Computed minimum direct gaps across crystals of space group Pmm2

Calculations with GPAW 26.7.0 at the PBE level have now been completed for 13 crystals of space group Pmm2, and the table gives their minimum direct gaps. Before these calculations, all structures were relaxed with PBEsol. Unlike the other columns, the mean atomic mass comes from the formula and not from the calculations.

```
crystal	minimum direct gap (eV)	mean atomic mass (u)
BC2N	1.9	12.21
NaScHf2O6	3.5	52.09
RbLiTa2O6	2.3	55.03
MgCdSeS	1.7	61.94
TaNb3N4	0.7	64.46
AlGa5As6	0.7	68.76
ZnCdSeS	1.0	72.21
AlGaSbAs	0.4	73.35
SrHf2PbO6	3.7	74.78
Ga5InAs6	0.2	76.08
Zr3TiSe8	0.5	79.44
BaHf2PbO6	3.7	79.75
BeCdTeSe	1.1	82.00
```

Here, minimum direct gap seems unrelated to mean atomic mass. Some of these crystals exist only on paper, and calculations like these do not tell whether all of them can be made.